## Calculated minimum direct gap and shortest interatomic distance for crystals that contain carbon

Calculated values of minimum direct gap and shortest interatomic distance for 12 crystals that contain carbon follow. Method: PBEsol, program: unnamed code.

```
crystal    structure  minimum direct gap (eV)  shortest distance (Å)
SiC            Pm-3n                      2.0                  1.885
SiC           P6_3mc                      3.2                  1.883
SiC             Pnma                      3.0                  1.830
LiC             Immm                      3.4                  1.257
CaC2            C2/c                      2.4                  1.258
B4C               Cm                      3.0                  1.432
SiC           P6_422                      3.0                  1.929
SiC      zinc blende                      4.5                  1.887
SiC         wurtzite                      3.9                  1.883
Al3BC       P6_3/mmc                      1.6                  2.004
Be2C           Fm-3m                      4.1                  1.867
MgB2C2          Pnnm                      1.7                  1.572
```

Knowing the minimum direct gap of an entry says little about its shortest interatomic distance in this table. Averaged over the 3 crystals that contain boron, the minimum direct gap is 2.1 eV. The remaining entries average 3.3 eV.